**Crystals of space group P4/mmm: formation energy and mean nearest-neighbour distance**

This entry collects the formation energy and mean nearest-neighbour distance of 14 crystals of space group P4/mmm. The values are results of PBE calculations performed with CP2K.

| crystal | formation energy (eV/atom) | mean nearest-neighbour distance (Å) |
|---|---|---|
| Ba2TiNbO6 | -2.9728 | 2.205 |
| SrTi2PbO6 | -2.7077 | 2.140 |
| K2TaNbO6 | -2.6298 | 2.172 |
| Sr2HfPbO6 | -2.4799 | 2.252 |
| BaSrW2O6 | -2.3991 | 2.174 |
| BaTaNO2 | -2.3867 | 2.233 |
| LiZr2PO6 | -1.9112 | 2.207 |
| Re2WO9 | -1.8881 | 1.881 |
| Mg2ZnCdO4 | -1.7740 | 2.237 |
| K2SnPbBr6 | -1.2701 | 3.202 |
| MnPt | -0.5822 | 2.725 |
| TaWGe4 | -0.0114 | 2.738 |
| Al7Ga | 0.0146 | 2.845 |
| Al7Sn | 0.0979 | 2.873 |

The formation energy generally increases with the mean nearest-neighbour distance. Where the mean nearest-neighbour distance is larger, the formation energy is for the most part higher too. Compare Ba2TiNbO6 and Re2WO9: the mean nearest-neighbour distance is larger for Ba2TiNbO6 (2.205 Å against 1.881 Å), whereas the formation energy of Ba2TiNbO6 is lower (-2.9728 eV/atom against -1.8881 eV/atom). This does not follow the tendency. An additional case of this kind is given by Sr2HfPbO6 and LiZr2PO6, for which the larger mean nearest-neighbour distance belongs to Sr2HfPbO6 (2.252 Å, compared with 2.207 Å for LiZr2PO6), whereas the formation energy of Sr2HfPbO6 is lower (-2.4799 eV/atom, compared with -1.9112 eV/atom). Of the crystals in the table, K2SnPbBr6 has the largest mean nearest-neighbour distance, at 3.202 Å, and Re2WO9 the smallest, at 1.881 Å.